# Outward shift of the neighbours and maximum shift of a host atom of point defects in crystals that contain carbon

For 12 point defects in crystals that contain carbon the table gives outward shift of the neighbours and maximum shift of a host atom, each value calculated at the PBEsol level with GPAW.

| crystal | crystal structure | defect | mean outward shift of neighbours (Å) | max. shift of a host atom (Å) |
|---|---|---|---|---|
| ScAlTeC | R3m | Al vacancy, cell of 27 atoms | 0.54 | 0.54 |
| VInC2 | P3m1 | V vacancy, cell of 35 atoms | 0.51 | 1.13 |
| HfTa4C5 | C2/m | Ta vacancy (site 2 of 2), cell of 29 atoms | 0.07 | 0.11 |
| Ti4AlAsC2 | P-6m2 | Al-on-As antisite, cell of 32 atoms | 0.06 | 0.07 |
| Nb2AsC | P6_3/mmc | C vacancy, cell of 31 atoms | 0.03 | 0.04 |
| Si5SnC6 | P3m1 | C vacancy (site 4 of 6), cell of 47 atoms | 0.01 | 0.15 |
| TaNbMo2C2 | P3m1 | Mo vacancy (site 2 of 2), cell of 23 atoms | 0.00 | 0.08 |
| Ta2NbC3 | P-3m1 | Ta-on-Nb antisite, cell of 24 atoms | -0.01 | 0.01 |
| SiSn3C4 | P-43m | C vacancy, cell of 31 atoms | -0.05 | 0.13 |
| Si2GeC | P1 | C vacancy (site 2 of 3), cell of 35 atoms | -0.07 | 0.41 |
| TaSiC2 | R3m | C vacancy (next to 3 Si and 1 Ta), cell of 27 atoms | -0.09 | 0.35 |
| Si5Ge2C3 | C2 | C-on-Ge antisite, cell of 30 atoms | -0.32 | 0.35 |

In this table the outward shift of the neighbours and the maximum shift of a host atom don't show any clear relation to each other. The 5 crystals that contain silicon have a mean outward shift of the neighbours of -0.10 Å, while the others average 0.17 Å.